Computed lattice parameter c, formation energy and mean nearest-neighbour distance, crystals of space group P-31c

We calculate the lattice parameter c, formation energy and mean nearest-neighbour distance of 8 crystals of space group P-31c with MACE-MPA-0, using MACE 0.3.16, and collect the results in the table below.

```
crystal      c (Å)  formation energy (eV/atom)  mean nearest-neighbour distance (Å)
Nb6CN2     10.0033                     -0.7437                                 2.18
Sn6O       11.0891                     -0.1579                                 2.50
LiGaPdCl6  11.3609                     -1.0340                                 2.44
LiGaPtCl6  11.3916                     -0.9552                                 2.46
Pb6O       11.5460                     -0.1771                                 2.57
K2TaNbO6   12.0602                     -2.6835                                 2.15
ThPbBr6    13.5371                     -1.6174                                 2.89
ThPbI6     14.5910                     -1.1785                                 3.11
```

At the top of the range for formation energy stands Sn6O with -0.1579 eV/atom. At the bottom stands K2TaNbO6 with -2.6835 eV/atom. The table shows a tendency for lattice parameter c to fall where formation energy rises. The tendency does not hold for Pb6O and LiGaPdCl6. With -0.1771 eV/atom against -1.0340 eV/atom, Pb6O has the higher formation energy, yet its lattice parameter c (11.5460 Å) is larger than that of LiGaPdCl6 (11.3609 Å).